**A table of band gap and mean nearest-neighbour distance for crystals of space group P4/mmm that contain oxygen**

Below are 13 crystals of space group P4/mmm that contain oxygen with their band gap and mean nearest-neighbour distance, calculated with PBEsol+U using the unnamed code. Unlike the other columns, the mean atomic mass needs no calculation. The formula gives it.

<table>
<tr><th>crystal</th><th>band gap (eV)</th><th>mean nearest-neighbour distance (Å)</th><th>mean atomic mass (u)</th></tr>
<tr><td>La2ScFeO6</td><td>0.0</td><td>2.076</td><td>47</td></tr>
<tr><td>TaPb2BiO6</td><td>0.0</td><td>2.222</td><td>90</td></tr>
<tr><td>NbPb2BiO6</td><td>0.0</td><td>2.223</td><td>81</td></tr>
<tr><td>ScFeBi2O6</td><td>0.0</td><td>2.068</td><td>61</td></tr>
<tr><td>V2NO</td><td>0.0</td><td>2.050</td><td>33</td></tr>
<tr><td>VPb2BiO6</td><td>0.0</td><td>2.121</td><td>77</td></tr>
<tr><td>Ba2TiPbO6</td><td>0.2</td><td>2.177</td><td>63</td></tr>
<tr><td>KLaSn2O6</td><td>1.5</td><td>2.183</td><td>51</td></tr>
<tr><td>HfTiO4</td><td>1.8</td><td>2.119</td><td>48</td></tr>
<tr><td>KLaTi2O6</td><td>2.2</td><td>2.094</td><td>37</td></tr>
<tr><td>TiSnPb2O6</td><td>2.2</td><td>2.134</td><td>68</td></tr>
<tr><td>Ca2TiSnO6</td><td>2.2</td><td>2.097</td><td>34</td></tr>
<tr><td>Sr2TiSnO6</td><td>2.3</td><td>2.125</td><td>44</td></tr>
</table>

By mean nearest-neighbour distance, NbPb2BiO6 comes out on top with 2.223 Å and V2NO at the bottom with 2.050 Å. The mean nearest-neighbour distance mostly goes up with the mean atomic mass. The tendency does not hold for ScFeBi2O6 and Sr2TiSnO6. With 61 u, ScFeBi2O6 has a higher mean atomic mass than Sr2TiSnO6 (44 u), while its mean nearest-neighbour distance, 2.068 Å, is smaller than that of Sr2TiSnO6 (2.125 Å). Swapping one element for the next one down its group does not move the mean nearest-neighbour distance the same way each time: VPb2BiO6 2.121 Å, NbPb2BiO6 2.223 Å, TaPb2BiO6 2.222 Å.